Calculations with SevenNet-l3i5 in SevenNet 0.13.0 gave the transverse speed of sound, volume per atom, longitudinal speed of sound and elastic constant C12 of 14 crystals that contain yttrium. These values are collected in the table.

| crystal | transverse speed of sound (km/s) | volume per atom (Å³) | longitudinal speed of sound (km/s) | C12 (GPa) |
|---|---|---|---|---|
| Y2ScAlO6 (R3) | 3.78 | 12.44 | 7.3 | 142.11 |
| Lu2YAlN4 (R3m) | 3.24 | 12.53 | 5.9 | 138.95 |
| YGaPt2 (P6_3/mmc) | 1.56 | 19.09 | 3.7 | 127.08 |
| Y2AlGaO6 (P-6m2) | 3.81 | 12.45 | 7.3 | 114.51 |
| YAlO3 (P3m1) | 3.06 | 12.61 | 5.7 | 114.16 |
| YSc2N3 (P-3m1) | 5.01 | 12.61 | 8.3 | 96.60 |
| YInN2 (I4_1/amd) | 3.41 | 14.01 | 6.0 | 81.66 |
| YCd4AsO4 (P4/mmm) | 2.10 | 17.30 | 4.3 | 72.27 |
| YInCu2 (Heusler) | 1.87 | 18.36 | 4.0 | 69.16 |
| Y4As2S3 (P-6m2) | 2.32 | 25.73 | 4.8 | 66.62 |
| YCd4BiO4 (P4/mmm) | 1.60 | 19.37 | 3.6 | 65.84 |
| YPO4 (I4_1/amd) | 3.73 | 12.33 | 7.1 | 31.11 |
| YSe (rock salt) | 2.00 | 24.19 | 4.3 | 27.42 |
| Na3CaYSe4 (P-43m) | 1.94 | 31.47 | 3.9 | 24.34 |

For YSc2N3, the longitudinal speed of sound is 8.3 km/s. No other crystal here reaches that. At the other end stands YCd4BiO4, with 3.6 km/s. The transverse speed of sound tends to follow the longitudinal speed of sound. It is mostly higher where the longitudinal speed of sound is higher. YGaPt2 is an exception. Its longitudinal speed of sound is higher than that of YCd4BiO4, 3.7 km/s against 3.6 km/s. Yet its transverse speed of sound is lower, 1.56 km/s against 1.60 km/s. The crystals that contain nitrogen number 3. They have a mean longitudinal speed of sound of 6.7 km/s. For the rest it is 5.1 km/s.

Whether all of these crystals can be made is not shown by such calculations. Some have never been more than hypothetical.